# Crystals of space group Pmm2: mean nearest-neighbour distance, density and formation energy

The mean nearest-neighbour distance, density and formation energy of 11 crystals of space group Pmm2 were calculated with Quantum ESPRESSO 7.5 at the PBEsol level and are collected in the table. Unlike the other columns, the mean atomic mass comes straight from the formula rather than from the calculations.

| crystal | mean nearest-neighbour distance (Å) | density (g/cm³) | mean atomic mass (u) | formation energy (eV/atom) |
|---|---|---|---|---|
| BaCaHf2O6 | 2.15 | 7.4 | 63.0 | −3.4119 |
| Sr2ZrHfO6 | 2.16 | 6.4 | 54.1 | −3.3990 |
| Si3GeO8 | 1.78 | 4.8 | 23.7 | −2.5240 |
| YSc2InN4 | 2.26 | 5.9 | 43.7 | −1.4342 |
| TaNbN2 | 2.21 | 11.8 | 75.5 | −1.3708 |
| NbCrN2 | 2.10 | 7.7 | 43.2 | −0.9540 |
| SrHgAsBr | 2.81 | 6.3 | 110.8 | −0.9281 |
| SrCdAsBr | 2.83 | 5.0 | 88.7 | −0.9246 |
| Nb2S5 | 2.33 | 3.7 | 49.4 | −0.6375 |
| Pb2SeS | 2.95 | 8.0 | 131.4 | −0.5408 |
| Pd8SiGe3 | 2.50 | 10.5 | 91.4 | −0.4752 |

The mean nearest-neighbour distance ranges from 1.78 Å for Si3GeO8 to 2.95 Å for Pb2SeS. On the whole, the mean nearest-neighbour distance is larger where the mean atomic mass is higher. One exception is BaCaHf2O6, whose mean atomic mass of 63.0 u is higher than the 43.7 u of YSc2InN4, whilst its mean nearest-neighbour distance, 2.15 Å, is smaller than 2.26 Å.